Elastic constant C44, mean nearest-neighbour distance and Debye temperature of crystals that contain oxygen

We ran PET-OMat-S calculations in UPET for 6 crystals that contain oxygen. The table shows the resulting elastic constant C44, mean nearest-neighbour distance and Debye temperature.

| crystal | C44 (GPa) | mean nearest-neighbour distance (Å) | elastic Debye temperature (K) |
|---|---|---|---|
| CdCuO2 (P3m1) | 11 | 2.05 | 221.72 |
| KNiO2 (I-42d) | 19 | 2.08 | 292.84 |
| TbO (rock salt) | 55 | 2.42 | 373.70 |
| Zr2HfWO8 (P-4m2) | 55 | 2.11 | 498.91 |
| K3TaBi2O9 (P4/mmm) | 60 | 2.24 | 471.70 |
| RbRu2O6 (Fd-3m) | 80 | 2.05 | 527.84 |

A higher elastic constant C44 tends to go with a higher Debye temperature. K3TaBi2O9 is an exception. Its elastic constant C44 is higher than that of Zr2HfWO8 (60 GPa against 55 GPa), but its Debye temperature is lower (471.70 K against 498.91 K). RbRu2O6 has the highest elastic constant C44, at 80 GPa. CdCuO2 has the lowest elastic constant C44, at 11 GPa.